## A table of crystals of space group P6_3mc that contain carbon and their band gaps

For a first look at crystals of space group P6_3mc that contain carbon, the table shows the band gaps of 6 of them, as calculated with PBEsol in GPAW. Keep in mind that the structures were first relaxed with r2SCAN, and only then were the values calculated with another method. You do not need a calculation for the mean atomic mass: it comes straight from the formula.

```
crystal  mean atomic mass (u)  band gap (eV)
TaSiC2                     58          0.000
TiC                        30          0.000
ZrC                        52          0.000
SnC                        65          0.955
HfSiC2                     58          1.055
SiC                        20          2.176
```

For this set of crystals, there is no clear link between the band gap and the mean atomic mass.